For 11 crystals of four elements, the table reports the longitudinal speed of sound and elastic constant C44. All entries come from PBEsol calculations that we run in the unnamed plane-wave code.

```
crystal      structure  longitudinal speed of sound (km/s)  C44 (GPa)
Ca3Ag3SbP2       P-62m                                4.71      41.17
GaCu2BS4         I-42m                                6.20      62.16
LiGa3As2Se2      P-4m2                                4.21      24.65
Ga4SbAs2P         P3m1                                4.75      31.71
TaMo2SiC4         P3m1                                6.25      67.98
Hf2SnPbO6       P4/mmm                                5.60      64.84
HfNbV2N4         P-6m2                                7.81     157.29
HfVSiC          P4/mmm                                5.84      51.37
Be2AlCuS4        I-42m                                7.22      65.25
Sn2PbSe2S         P3m1                                3.84      50.50
GaIn3Sb2P2         R3m                                4.15      23.47
```

With 7.81 km/s, HfNbV2N4 reaches the highest longitudinal speed of sound of the set. Sn2PbSe2S marks the other end with 3.84 km/s. A higher elastic constant C44 mostly goes with a higher longitudinal speed of sound in this set. Compared with LiGa3As2Se2, Sn2PbSe2S has a higher elastic constant C44 (50.50 GPa against 24.65 GPa), yet a lower longitudinal speed of sound (3.84 km/s against 4.21 km/s), contrary to the trend. HfVSiC and Sn2PbSe2S have nearly the same elastic constant C44 (51.37 GPa and 50.50 GPa) but clearly different longitudinal speed of sound (5.84 km/s and 3.84 km/s). The 3 crystals that contain phosphorus have a mean longitudinal speed of sound of 4.54 km/s, and the remaining ones a mean longitudinal speed of sound of 5.87 km/s.